# Table of electron affinity, surface energy, ionisation energy and band gap for films that contain lithium

The table below lists electron affinity, surface energy, ionisation energy and band gap for 12 films that contain lithium. All values were calculated at the PBE level with VASP 6.6.1.

| crystal | crystal structure | film | electron affinity (eV) | surface energy (J/m²) | ionisation energy (eV) | band gap (eV) |
|---|---|---|---|---|---|---|
| LiSbSe2(010) | Cm | 5.7 Å | 4.28 | 0.095 | 5.1 | 0.8 |
| LiAlS2(11-20) | R3m | 7.6 Å | 3.49 | 0.313 | 6.1 | 2.6 |
| LiZnN(110) | half-Heusler | 5.2 Å | 3.44 | 1.059 | 4.1 | 0.7 |
| Li3Sb(110) | Fm-3m | 13.9 Å | 2.83 | 0.533 | 3.9 | 1.0 |
| LiBeP(100) | P4/nmm | 7.2 Å | 2.76 | 0.708 | 4.3 | 1.6 |
| LiC(100) | Immm | 9.1 Å | 2.72 | 0.477 | 6.0 | 3.3 |
| LiO(11-20) | P6_3/mmc | 7.9 Å | 2.67 | 0.847 | 4.5 | 1.9 |
| Li4IN(11-20) | R-3m | 5.8 Å | 1.95 | 0.124 | 3.7 | 1.7 |
| LiH(001) | rock salt | 4.0 Å | 1.82 | 0.325 | 4.1 | 2.3 |
| Li2CN2(100) | I4/mmm | 7.4 Å | 1.40 | 0.354 | 5.0 | 3.6 |
| LiCl(001) | rock salt | 10.3 Å | 1.26 | 0.121 | 7.1 | 5.9 |
| NaLiC2(100) | Imm2 | 4.1 Å | 0.89 | 0.242 | 4.7 | 3.8 |

There is a tendency for the band gap to be smaller in crystals whose electron affinity is larger, with some exceptions. A counterexample is LiAlS2(11-20) against LiBeP(100): its electron affinity is larger (3.49 eV against 2.76 eV), but its band gap of 2.6 eV is larger than the 1.6 eV of LiBeP(100). Another case: with electron affinity values of 2.72 eV for LiC(100) and 1.95 eV for Li4IN(11-20), LiC(100) has the larger electron affinity, while its band gap of 3.3 eV is larger than the value of 1.7 eV found for Li4IN(11-20). In this table the electron affinity is largest for LiSbSe2(010) and smallest for NaLiC2(100), with values of 4.28 eV and 0.89 eV. Averaged over the 3 crystals that contain carbon, the electron affinity is 1.67 eV, against 2.72 eV for the remaining crystals.